Calculations with PET-OMat-S in UPET 0.3.1 give the minimum optical phonon frequency, volume per atom and Young's modulus for each of the 6 crystals of space group P2 in the table.

| crystal | min. optical phonon at Γ (cm⁻¹) | volume per atom (Å³) | Young's modulus (GPa) |
|---|---|---|---|
| MgZnMo2O8 | 98 | 11.286 | 101 |
| Sr2Al5Ga3 | 52 | 21.988 | 61 |
| MgCdW2O8 | 93 | 12.385 | 139 |
| MgHgW2O8 | 79 | 12.699 | 109 |
| Fe2WMoO8 | 104 | 11.700 | 123 |
| MgZnW2O8 | 106 | 11.512 | 162 |

- There is a general trend in the table. When the Young's modulus is higher, the minimum optical phonon frequency is in most cases higher as well.
- Not every pair follows the tendency. MgCdW2O8 has the higher Young's modulus (139 GPa, compared with 101 GPa for MgZnMo2O8), yet its minimum optical phonon frequency is lower (93 cm⁻¹, compared with 98 cm⁻¹).
- The highest Young's modulus belongs to MgZnW2O8, at 162 GPa. The lowest Young's modulus belongs to Sr2Al5Ga3, at 61 GPa.
- Along the series MgZnW2O8 162 GPa, MgCdW2O8 139 GPa, MgHgW2O8 109 GPa, where one element moves down its group, the Young's modulus falls at each step.

Some of these crystals exist only on paper, and calculations like these do not show which of them can be made.